For 10 crystals of two elements, the effective electron mass, volume per atom and minimum direct gap below were calculated with WC in SIESTA.

| crystal | electron mass (mₑ) | volume per atom (Å³) | minimum direct gap (eV) |
|---|---|---|---|
| HfO2 (P2_1/c) | 1.27 | 11.4 | 4.0 |
| TiO2 (P3_121) | 1.15 | 19.5 | 3.5 |
| ZrO2 (P4_2/nmc) | 0.76 | 11.1 | 4.0 |
| AlF3 (ReO3 type) | 0.61 | 11.9 | 8.3 |
| SrH2 (Pnma) | 0.57 | 14.3 | 3.8 |
| BaF2 (fluorite) | 0.48 | 19.3 | 7.0 |
| SrSe (rock salt) | 0.35 | 29.9 | 3.0 |
| K2Te (antifluorite) | 0.29 | 44.6 | 2.4 |
| MgS (P6_3mc) | 0.24 | 23.1 | 3.3 |
| MgTe (P6_3mc) | 0.17 | 34.0 | 2.4 |

The effective electron mass ranges from 0.17 mₑ for MgTe to 1.27 mₑ for HfO2. Where the effective electron mass is larger, the volume per atom tends to be smaller. The tendency does not hold for TiO2 against AlF3. With an effective electron mass of 1.15 mₑ against 0.61 mₑ, TiO2 still has a volume per atom of 19.5 Å³, which is larger than the 11.9 Å³ of AlF3. Averaged over the 3 crystals that contain oxygen, the effective electron mass is 1.06 mₑ, against 0.39 mₑ for the others.